### Calculated volume per atom and density of crystals of space group P2/m that contain molybdenum

In a series of UPET calculations with PET-OMat-S, the volume per atom and density were determined for 18 crystals of space group P2/m that contain molybdenum, and the table summarizes the outcome. The column giving the mean atomic mass is determined by the formula of each crystal rather than by the calculations.

```
crystal     volume per atom (Å³)  density (g/cm³)  mean atomic mass (u)
ZrW2Mo                      17.2             13.4                 138.7
Zr2CrMo5N8                  10.4              8.2                  51.6
HfNb2MoN4                   11.1              9.7                  64.5
RuMo7                       15.6             10.3                  96.6
ReMoO6                      15.2              5.2                  47.3
TiMo5                       15.8              9.3                  87.9
LaVMo2                      20.1              7.9                  95.4
ZrVMo2                      16.6              8.4                  83.5
ZrHf2MoN4                   11.4             10.9                  75.0
W3Mo                        16.1             16.7                 161.9
TiNb2MoN4                   10.6              7.6                  48.2
WMoTeO9                     15.2              5.0                  45.9
W3MoSi8                     13.7              8.8                  72.7
CrMoTe2C2                   16.7              7.1                  71.2
NaCrMoS4                    20.3              3.5                  42.7
ZrNb2MoN4                   11.2              8.0                  53.6
WMo7                        15.8             11.2                 106.9
AlWMo2                      15.6             10.7                 100.7
```

The calculated density reaches its largest value for W3Mo, namely 16.7 g/cm³, and its smallest for NaCrMoS4, namely 3.5 g/cm³. As a rule, though not without exceptions, the crystals with a higher mean atomic mass are also those with a higher density. Not all crystals follow the trend, as LaVMo2 and HfNb2MoN4 show. The mean atomic mass is higher for LaVMo2 (95.4 u versus 64.5 u), but the density of LaVMo2, 7.9 g/cm³, is lower than that of HfNb2MoN4, 9.7 g/cm³. For LaVMo2, the mean atomic mass is higher than for HfNb2MoN4, yet the density is lower. The reason lies in the volume per atom: 20.1 Å³ for LaVMo2 against 11.1 Å³ for HfNb2MoN4. Because density is the mean atomic mass divided by this volume, the roomier packing decides the comparison. If only the 3 crystals that contain chromium are considered, the average density is 6.3 g/cm³, whereas the other crystals give an average of 9.5 g/cm³. Along the series TiNb2MoN4 7.6 g/cm³, ZrNb2MoN4 8.0 g/cm³, HfNb2MoN4 9.7 g/cm³, in which a single element is replaced by the next heavier member of its group, the density rises at every step.